## Calculated defect formation energy, outward shift of the neighbours and maximum shift of a host atom: tin vacancies in crystals that contain nitrogen

The following 10 tin vacancies in crystals that contain nitrogen are listed with their defect formation energy, outward shift of the neighbours and maximum shift of a host atom, as calculated in VASP 6.6.1 with PBEsol.

```
crystal     crystal structure                                      defect  defect formation energy (eV)  mean outward shift of neighbours (Å)  max. shift of a host atom (Å)
Mg2GeSnN4                  Pc                Sn vacancy, cell of 31 atoms                           8.2                                 0.239                          0.309
Sn3N4                   Fd-3m  Sn vacancy (6-fold site), cell of 27 atoms                           8.0                                 0.151                          0.156
Si3Sn3N8                   C2  Sn vacancy (site 2 of 2), cell of 27 atoms                           7.9                                −0.097                          0.256
Mg2SiSnN4                 I-4                Sn vacancy, cell of 31 atoms                           7.7                                 0.251                          0.251
Hf3Sn3N8                 R-3m  Sn vacancy (6-fold site), cell of 27 atoms                           7.0                                 0.136                          0.139
MgSnN2                  P-6m2                Sn vacancy, cell of 31 atoms                           6.9                                 0.103                          0.146
Si2GeSn3N8               Imm2  Sn vacancy (6-fold site), cell of 27 atoms                           6.9                                 0.053                          0.115
Li2SnN2                 P-3m1                Sn vacancy, cell of 29 atoms                           6.8                                 0.237                          0.357
ZnSnN2                    R3m                Sn vacancy, cell of 27 atoms                           5.6                                 0.183                          0.303
SiGeSnN4                   Pm  Sn vacancy (site 1 of 2), cell of 27 atoms                           3.8                                 0.634                          0.934
```

Maximum shift of a host atom and outward shift of the neighbours tend to rise together: where maximum shift of a host atom is larger, outward shift of the neighbours is mostly larger. The Sn vacancy in Si3Sn3N8 and the Sn vacancy in Hf3Sn3N8 depart from this. The maximum shift of a host atom of the Sn vacancy in Si3Sn3N8 is larger (0.256 Å against 0.139 Å), but its outward shift of the neighbours is smaller (−0.097 Å against 0.136 Å). Although the Sn vacancy in Si3Sn3N8 and the Sn vacancy in Mg2SiSnN4 are nearly equal in maximum shift of a host atom, at 0.256 Å and 0.251 Å, their outward shift of the neighbours differs clearly, at −0.097 Å and 0.251 Å. The 3 crystals that contain germanium have a mean maximum shift of a host atom of 0.453 Å, the others one of 0.230 Å. Charge state: neutral. Reference for atoms added or removed: the pure elements.